# Oxygen interstitials, defect formation energy and maximum shift of a host atom

The table lists defect formation energy and maximum shift of a host atom for 12 oxygen interstitials, all computed with MACE-MPA-0 in MACE.

```
crystal  crystal structure                            defect  defect formation energy (eV)  max. shift of a host atom (Å)
Mg                     fcc  O interstitial, cell of 28 atoms                        -4.336                           0.05
Cu                     fcc  O interstitial, cell of 28 atoms                         0.029                           0.16
Na6HgSb              P-6m2  O interstitial, cell of 25 atoms                        -3.945                           0.29
SrPt2          cubic Laves  O interstitial, cell of 25 atoms                        -0.838                           0.31
LiBC              P6_3/mmc  O interstitial, cell of 55 atoms                        -0.796                           0.35
CdAu3           Cu3Au type  O interstitial, cell of 33 atoms                         0.317                           0.35
ZrAs             rock salt  O interstitial, cell of 33 atoms                        -2.297                           0.39
Y2Si2O7               C2/m  O interstitial, cell of 34 atoms                         1.232                           0.44
C                  diamond  O interstitial, cell of 55 atoms                         8.716                           0.45
LaGa2               P6/mmm  O interstitial, cell of 25 atoms                        -3.979                           0.49
TiSiC2                P3m1  O interstitial, cell of 37 atoms                        -1.467                           0.51
CuH               wurtzite  O interstitial, cell of 49 atoms                        -0.564                           1.01
```

At 1.01 Å, the maximum shift of a host atom of the O interstitial in CuH is the largest here. The maximum shift of a host atom of the O interstitial in Mg, 0.05 Å, is the smallest. In this set, the maximum shift of a host atom shows no clear trend with the defect formation energy. All defects are in the neutral state, with energies referenced to the pure elements as the source and sink of atoms.